Listing of longitudinal speed of sound, lattice parameter a and elastic constant C13 for crystals of space group P-4m2 that contain silicon

Below are 11 crystals of space group P-4m2 that contain silicon with their longitudinal speed of sound, lattice parameter a and elastic constant C13, each calculated in SevenNet using SevenNet-0.

```
crystal     longitudinal speed of sound (km/s)  a (Å)  C13 (GPa)
Si7Sn                                    6.532  3.919         57
NbSiC2                                   6.846  3.242        136
La2FeMoSi2                               3.987  4.091         53
Si7Ge                                    7.418  3.883         63
Si7C                                     7.844  3.584         83
TaSiC2                                   5.300  3.225        129
MoSiC2                                   6.683  3.130        165
SiSn3                                    3.666  4.452         40
Ca2FeMoSi2                               4.522  3.926         30
SiGe3                                    4.476  3.996         44
WSiC2                                    5.920  3.108        213
```

Of all entries, WSiC2 has the highest elastic constant C13, 213 GPa, and Ca2FeMoSi2 the lowest, 30 GPa. A higher elastic constant C13 mostly comes with a smaller lattice parameter a.

Exceptions exist, among them La2FeMoSi2 and Ca2FeMoSi2. The elastic constant C13 of La2FeMoSi2 is higher (53 GPa versus 30 GPa), while its lattice parameter a is larger (4.091 Å versus 3.926 Å). The mean elastic constant C13 is 145 GPa for the 5 crystals that contain carbon and 48 GPa for all others.